### Mean nearest-neighbour distance, minimum optical phonon frequency and formation energy of crystals that contain niobium

We look at 12 crystals that contain niobium. The table gives their mean nearest-neighbour distance, minimum optical phonon frequency and formation energy. The values were calculated in SevenNet with SevenNet-l3i5.

```
crystal       structure  mean nearest-neighbour distance (Å)  min. optical phonon at Γ (cm⁻¹)  formation energy (eV/atom)
Nb3Si        Cu3Au type                                 2.89                            128.0                       -0.23
Zr2HfNbSe8         Pmm2                                 2.68                            -31.4                       -0.91
YNbS2O2           P-4m2                                 2.31                           -188.8                       -1.56
ZrNbN2            P-6m2                                 2.24                            152.3                       -1.40
Hf7NbN8            C2/m                                 2.23                             85.1                       -1.70
Li2Nb2Se3O3          R3                                 2.23                           -120.8                       -1.46
Ta2Nb2CN3         P-6m2                                 2.23                             79.4                       -0.75
Ti3NbN4          P4/mmm                                 2.12                            110.7                       -1.55
Sr2NbBiO6          Pmm2                                 2.11                            -89.7                       -2.33
HfNbO4            I-4m2                                 2.06                            101.0                       -2.93
TaNbAl2O8           I-4                                 1.84                            152.2                       -2.75
YNbSi2O8            I-4                                 1.75                            157.4                       -2.80
```

Nb3Si has the highest formation energy in the table, -0.23 eV/atom. The lowest formation energy belongs to HfNbO4, with -2.93 eV/atom. The formation energy and the mean nearest-neighbour distance mostly rise together. A crystal with a higher formation energy usually has a larger mean nearest-neighbour distance. Compare Ta2Nb2CN3 and YNbS2O2. The formation energy is higher for Ta2Nb2CN3, -0.75 eV/atom against -1.56 eV/atom. Still, the mean nearest-neighbour distance of Ta2Nb2CN3 is smaller, 2.23 Å against 2.31 Å. Split the table in two. The 6 crystals that contain oxygen have a mean formation energy of -2.31 eV/atom. The rest have -1.09 eV/atom. A minus sign in the frequency column marks an imaginary frequency. The table contains at least one such entry. This tells us that the structure is not stable in this form.